Crystals that contain arsenic: effective hole mass and minimum direct gap from calculation

Listed here are 13 crystals that contain arsenic together with their effective hole mass and minimum direct gap, which were obtained from PBEsol calculations in VASP.

\begin{tabular}{lrrr}
\hline
crystal & structure & hole mass (mₑ) & minimum direct gap (eV) \\
\hline
Al7GaSb4As4 & Cm & 0.192 & 0.4 \\
AlIn3AsP3 & P3m1 & 0.156 & 0.6 \\
Al5B2Sb2As5 & R3m & 0.280 & 0.8 \\
AlGa3As3P & Amm2 & 0.146 & 0.9 \\
AlGa7As5P3 & Cm & 0.148 & 0.9 \\
Al2Ga3InAs4P2 & P1 & 0.163 & 1.0 \\
Al3Ga3As4P2 & P3m1 & 0.194 & 1.0 \\
NaLi5As2 & P3m1 & 0.453 & 1.2 \\
ScNiAs & half-Heusler & 0.307 & 1.3 \\
Al2AsP & F-43m & 0.280 & 1.3 \\
B5As4P & R3m & 0.242 & 2.5 \\
Cs4MgAs2Cl12 & R-3m & 1.838 & 3.1 \\
Rb2KAsF6 & Fm-3m & 1.919 & 4.5 \\
\hline
\end{tabular}

Crystals with a larger minimum direct gap tend to have a larger effective hole mass as well. This does not hold for AlGa3As3P compared with Al7GaSb4As4. With a larger minimum direct gap, 0.9 eV versus 0.4 eV, AlGa3As3P nonetheless has a smaller effective hole mass, 0.146 mₑ versus 0.192 mₑ.

A further counterexample is given by Al2Ga3InAs4P2 relative to Al5B2Sb2As5. Here the larger minimum direct gap belongs to Al2Ga3InAs4P2 (1.0 eV vs. 0.8 eV), and yet Al2Ga3InAs4P2 has a smaller effective hole mass, 0.163 mₑ as opposed to 0.280 mₑ. At the upper end of the range of effective hole mass lies Rb2KAsF6 with 1.919 mₑ, and at the lower end AlGa3As3P with 0.146 mₑ. Averaged over the 8 entries that contain aluminium, the effective hole mass is 0.195 mₑ, whereas the remaining crystals average 0.952 mₑ.